Below we give the densities of states near the Fermi level for 13 crystals of space group P6/mmm, as calculated with LDA (VWN) in FLEUR. A preceding relaxation with r2SCAN provides the crystal structures used here. We derive the mean atomic mass from each formula, independently of the calculations.

\begin{tabular}{lrr}
\hline
crystal & mean atomic mass (u) & DOS within 0.2 eV of the Fermi level (states/eV per atom) \\
\hline
BaPd5 & 111.6 & 0.97 \\
LaGa2 & 92.8 & 0.57 \\
RhPb & 155.1 & 0.37 \\
LaCu2 & 88.7 & 0.62 \\
HfB2 & 66.7 & 0.10 \\
LaRu2 & 113.7 & 1.15 \\
BaAu5 & 187.0 & 0.48 \\
AlB2 & 16.2 & 0.12 \\
LaAu2 & 177.6 & 0.80 \\
Zr & 91.2 & 1.05 \\
BaAg5 & 112.8 & 0.51 \\
LaGa3Pd2 & 93.5 & 0.41 \\
LaPd2 & 117.2 & 0.62 \\
\hline
\end{tabular}

The table spans density of states near the Fermi level values between 0.10 states/eV per atom, for HfB2, and 1.15 states/eV per atom, for LaRu2. No systematic connection between mean atomic mass and density of states near the Fermi level appears in these data. BaPd5 and BaAg5 show that a similar mean atomic mass (111.6 u, 112.8 u) does not imply a similar density of states near the Fermi level (0.97 states/eV per atom, 0.51 states/eV per atom).